The table lists the maximum zone-centre phonon frequency without LO shift, transverse speed of sound and Young's modulus of 19 crystals of three elements, calculated with PET-OMat-S in UPET. The mean atomic mass was not calculated but followed directly from the formula of each crystal.

<table>
<tr><th>crystal</th><th>max. phonon at Γ, no LO shift (cm⁻¹)</th><th>transverse speed of sound (km/s)</th><th>Young's modulus (GPa)</th><th>mean atomic mass (u)</th></tr>
<tr><td>CsKTe3 (Cmc2_1)</td><td>156.35</td><td>1.14</td><td>14.11</td><td>111</td></tr>
<tr><td>KMgSb (P4/nmm)</td><td>257.37</td><td>2.11</td><td>34.56</td><td>62</td></tr>
<tr><td>InAg6Sn (Pmm2)</td><td>168.44</td><td>1.28</td><td>42.16</td><td>110</td></tr>
<tr><td>Cu3Sn2Sb2 (Cm)</td><td>164.99</td><td>1.45</td><td>44.86</td><td>96</td></tr>
<tr><td>Li2NiAs2 (Cmcm)</td><td>352.23</td><td>2.47</td><td>68.38</td><td>44</td></tr>
<tr><td>AlInS3 (R3c)</td><td>348.48</td><td>2.96</td><td>90.79</td><td>48</td></tr>
<tr><td>CoCu2Sn (Pmmn)</td><td>234.24</td><td>1.98</td><td>98.98</td><td>76</td></tr>
<tr><td>Hf2GeN4 (Pm)</td><td>853.61</td><td>2.24</td><td>101.83</td><td>69</td></tr>
<tr><td>Ni4RuSi10 (Immm)</td><td>388.13</td><td>2.98</td><td>121.88</td><td>41</td></tr>
<tr><td>GaSbO4 (C2/m)</td><td>869.02</td><td>3.01</td><td>133.58</td><td>43</td></tr>
<tr><td>Co2Cu2Pt (R3m)</td><td>261.49</td><td>2.56</td><td>200.60</td><td>88</td></tr>
<tr><td>Hf2Si3Ge (C2)</td><td>334.75</td><td>3.18</td><td>210.77</td><td>86</td></tr>
<tr><td>CrCo2Si (Heusler)</td><td>303.31</td><td>3.33</td><td>217.15</td><td>49</td></tr>
<tr><td>FeNi5Pt2 (P4/mmm)</td><td>245.90</td><td>2.75</td><td>230.51</td><td>92</td></tr>
<tr><td>Be3CoO4 (I-42m)</td><td>746.91</td><td>5.05</td><td>246.00</td><td>19</td></tr>
<tr><td>V2AlC (R3m)</td><td>698.09</td><td>5.05</td><td>298.85</td><td>35</td></tr>
<tr><td>FeCo3B2 (Fmm2)</td><td>530.54</td><td>3.85</td><td>307.91</td><td>42</td></tr>
<tr><td>MgVN2 (P6_3/mmc)</td><td>737.39</td><td>5.48</td><td>344.04</td><td>26</td></tr>
<tr><td>TaW2C3 (P-6m2)</td><td>703.94</td><td>3.85</td><td>544.98</td><td>97</td></tr>
</table>

Of the crystals in the table, GaSbO4 had the highest maximum zone-centre phonon frequency without LO shift (869.02 cm⁻¹) and CsKTe3 the lowest maximum zone-centre phonon frequency without LO shift (156.35 cm⁻¹). The maximum zone-centre phonon frequency without LO shift tended to be higher where the transverse speed of sound was higher, with some exceptions. Compared with Hf2GeN4, CrCo2Si had a higher transverse speed of sound (3.33 km/s against 2.24 km/s) but a lower maximum zone-centre phonon frequency without LO shift (303.31 cm⁻¹ against 853.61 cm⁻¹), contrary to the trend. A further exception was found for V2AlC and GaSbO4. Although the transverse speed of sound of V2AlC was higher (5.05 km/s vs. 3.01 km/s), its maximum zone-centre phonon frequency without LO shift of 698.09 cm⁻¹ was lower than the 869.02 cm⁻¹ of GaSbO4.